# Crystals that contain aluminium: density, formation energy and volume per atom

The density, formation energy and volume per atom given here for 13 crystals that contain aluminium are calculated values, obtained with SevenNet-l3i5+D3(BJ) in SevenNet. No calculation is involved in the mean atomic mass, which is given by the formula of each crystal.

```
crystal,density (g/cm³),formation energy (eV/atom),volume per atom (Å³),mean atomic mass (u)
LaAlO3 (I4/mcm),6.519,-3.4334,10.897,43
TaAlO4 (P-4m2),7.638,-2.7433,9.853,45
Al5SbAs2P2 (Imm2),3.403,-0.4008,22.858,47
Al2GaSb3 (Cc),4.704,-0.0872,28.770,81
AlGaAg2S4 (I-4),4.334,-0.6980,21.105,55
AlIn3Sb4 (Cm),5.327,-0.0456,33.451,107
Al5In3Sb4As4 (Cm),4.671,-0.0097,28.133,79
Sc5AlN6 (P2/m),4.315,-1.9424,10.770,28
Al2SbPO8 (P222),3.121,-1.9347,14.839,28
Al4GaAs5 (I-4),4.009,-0.4158,22.874,55
LaAlO3 (R-3c),6.513,-3.4340,10.907,43
AlInCu2S4 (I-4),4.256,-0.7129,19.370,50
AlGa10InAs2P10 (P1),4.220,-0.2297,21.294,54
```

Values of formation energy extend from -3.4340 eV/atom, calculated for LaAlO3 (R-3c), up to -0.0097 eV/atom, calculated for Al5In3Sb4As4. A general tendency is observed for the formation energy and the volume per atom to rise together. The tendency is not followed by TaAlO4 and LaAlO3 (R-3c). Although the formation energy of TaAlO4 is higher (-2.7433 eV/atom against -3.4340 eV/atom), its volume per atom is smaller than that of LaAlO3 (R-3c) (9.853 Å³ against 10.907 Å³). A mean formation energy of -2.8864 eV/atom is found for the 4 crystals that contain oxygen. The others average -0.5047 eV/atom.